Mean nearest-neighbour distance and density for a set of crystals that contain phosphorus

The table below gives the mean nearest-neighbour distance and density of 20 crystals that contain phosphorus, calculated with PET-MAD-S 1.6 in UPET. The mean atomic mass follows from the formula alone and was not calculated.

```
crystal             mean atomic mass (u)  mean nearest-neighbour distance (Å)  density (g/cm³)
Nb2AsP (Cc)                        72.93                                 2.56              7.2
Sn2P (I4_1/amd)                    89.46                                 2.76              6.3
In2BiP (R3m)                      117.40                                 2.65              6.2
Pb2AsPS6 (C2/m)                    71.27                                 2.45              5.6
In5SbAs3P (Cm)                     95.16                                 2.63              5.4
Hf3Si3P8 (Imm2)                    61.97                                 2.35              5.1
Ga7As6P (R3)                       69.18                                 2.42              5.1
Ga3InAs3P (Amm2)                   72.47                                 2.46              5.1
AlIn3SbAs2P (Amm2)                 84.25                                 2.54              5.0
GaP (WC type)                      50.35                                 2.59              4.8
Ga3AsP2 (Cmc2_1)                   57.67                                 2.37              4.5
Sr3P2O8 (R-3m)                     34.83                                 1.76              4.5
GaBP2 (P-4m2)                      35.62                                 2.11              3.8
Al5GaAs3P3 (Cm)                    43.53                                 2.39              3.3
Al3PN4 (P3m1)                      20.99                                 1.86              3.3
RbBaInP2 (P-4m2)                   79.91                                 3.08              3.2
Y2PCl3 (P4/mmm)                    52.52                                 2.69              3.2
Al3AsP2 (Cc)                       36.30                                 2.39              2.8
Al4AsP3 (Amm2)                     34.47                                 2.38              2.7
AlBP2 (P3m1)                       24.93                                 2.09              2.6
```

There is a general tendency for the density to be higher where the mean atomic mass is higher. For RbBaInP2 and GaP the tendency is reversed. The mean atomic mass is 79.91 u for RbBaInP2 and 50.35 u for GaP, while the density is 3.2 g/cm³ and 4.8 g/cm³, so that the density of RbBaInP2 is lower despite its higher mean atomic mass.

The explanation for RbBaInP2 being less dense than GaP, despite its heavier atoms, is the volume per atom: 40.95 Å³ for RbBaInP2 and 17.43 Å³ for GaP. Another exception is Y2PCl3, whose mean atomic mass of 52.52 u is higher than that of Sr3P2O8 (34.83 u), while its density (3.2 g/cm³) is nonetheless lower than the value for Sr3P2O8 (4.5 g/cm³). Although the atoms of Y2PCl3 are heavier, it is the less dense of the two. Its volume per atom of 27.15 Å³, compared with 12.76 Å³ for Sr3P2O8, more than offsets the extra mass. The mean atomic mass is 72.93 u for Nb2AsP and 72.47 u for Ga3InAs3P, practically the same. The density, by contrast, is 7.2 g/cm³ and 5.1 g/cm³ respectively.